Here 8 crystals of space group P4/mmm are compared by their effective electron mass, volume per atom and minimum direct gap, each value calculated with revPBE as implemented in SIESTA 5.4.2.

| crystal | electron mass (mₑ) | volume per atom (Å³) | minimum direct gap (eV) |
|---|---|---|---|
| ScAlBi2O6 | 0.2 | 12.47 | 1.048 |
| Ti2SiPb3O9 | 0.7 | 12.10 | 1.244 |
| HfTiPb2O6 | 0.8 | 13.75 | 1.717 |
| TiSnPb2O6 | 0.3 | 13.65 | 1.730 |
| BaSrTi2O6 | 0.6 | 12.82 | 1.952 |
| Ba2ZrTiO6 | 0.6 | 14.30 | 2.242 |
| Ba2HfTiO6 | 0.7 | 14.17 | 2.320 |
| Ca2ZrSnO6 | 0.3 | 14.18 | 2.488 |

Volume per atom and minimum direct gap tend to move together here, a larger volume per atom mostly coming with a larger minimum direct gap. Against the tendency, HfTiPb2O6 combines a larger volume per atom than BaSrTi2O6 (13.75 Å³ against 12.82 Å³) with a minimum direct gap that is smaller (1.717 eV against 1.952 eV). Of all entries, Ca2ZrSnO6 shows the largest minimum direct gap (2.488 eV), while ScAlBi2O6 shows the smallest (1.048 eV). If only the 3 crystals that contain barium are taken, the mean minimum direct gap is 2.171 eV. Without them it is 1.645 eV.